Computed longitudinal speed of sound, lattice parameter a and elastic constant C44 for crystals with the rock-salt structure

For 6 crystals with the rock-salt structure, the longitudinal speed of sound, lattice parameter a and elastic constant C44 were calculated with HSE06. The calculations were performed with the unnamed code, and the results are collected in the table.

| crystal | longitudinal speed of sound (km/s) | a (Å) | C44 (GPa) |
|---|---|---|---|
| GaN | 7.949 | 4.21 | 236.5 |
| TaC | 6.845 | 4.45 | 201.9 |
| ZrC | 8.514 | 4.69 | 175.4 |
| TaB | 6.144 | 4.58 | 136.6 |
| TaGe | 4.761 | 5.22 | 38.2 |
| PbS | 3.678 | 5.97 | 21.8 |

Of the crystals listed, ZrC has the highest longitudinal speed of sound (8.514 km/s) and PbS the lowest longitudinal speed of sound (3.678 km/s). Where the longitudinal speed of sound is higher, the elastic constant C44 is mostly higher too. Counter to this tendency, the elastic constant C44 of ZrC (175.4 GPa) is lower than that of GaN (236.5 GPa), even though the longitudinal speed of sound of ZrC is higher (8.514 km/s vs 7.949 km/s).